Calculations with PBEsol in GPAW 26.7.0 gave the outward shift of the neighbours and maximum shift of a host atom shown here. The table contains 11 point defects in crystals that contain silicon.

| crystal | crystal structure | defect | mean outward shift of neighbours (Å) | max. shift of a host atom (Å) |
|---|---|---|---|---|
| SiGe2Sn | P3m1 | Ge vacancy (next to 3 Ge and 1 Sn), cell of 35 atoms | -0.294 | 0.730 |
| Mn2MoSi | Heusler | Si vacancy, cell of 31 atoms | -0.028 | 0.030 |
| Si14GeSn | P-42m | Si vacancy (site 5 of 5), cell of 31 atoms | -0.427 | 0.450 |
| NaAlSi | P4/nmm | Na-on-Al antisite, cell of 24 atoms | 0.154 | 0.171 |
| Si3Ge2Sn | P3m1 | Si vacancy (next to 1 Si and 3 Sn), cell of 23 atoms | -0.385 | 0.561 |
| Si3Sn | R3m | Sn vacancy, cell of 27 atoms | -0.594 | 0.756 |
| Si3N4 | P6_3/m | N vacancy (site 1 of 2), cell of 27 atoms | -0.110 | 0.219 |
| SiGe3Sn2 | P3m1 | Si-on-Sn antisite (site 1 of 4), cell of 36 atoms | -0.182 | 0.210 |
| Si2GeC | P3m1 | C-on-Si antisite (3-fold site), cell of 36 atoms | -0.279 | 0.686 |
| Si5SnC6 | Cm | Si-on-C antisite (site 1 of 6), cell of 24 atoms | 0.221 | 0.310 |
| Si2GeN4 | Cc | Ge-on-Si antisite (site 2 of 2), cell of 28 atoms | 0.094 | 0.099 |

- The Sn vacancy in Si3Sn has the largest maximum shift of a host atom, with 0.756 Å. The Si vacancy in Mn2MoSi has the smallest, with 0.030 Å.
- A larger maximum shift of a host atom tends to go with a smaller outward shift of the neighbours. The rule does not hold for every pair.
- The Si-on-C antisite in Si5SnC6 and the Si vacancy in Mn2MoSi form an exception. The maximum shift of a host atom of the Si-on-C antisite in Si5SnC6 is 0.310 Å, against 0.030 Å for the Si vacancy in Mn2MoSi. The outward shift of the neighbours of the Si-on-C antisite in Si5SnC6 is 0.221 Å, which is larger than the -0.028 Å of the Si vacancy in Mn2MoSi.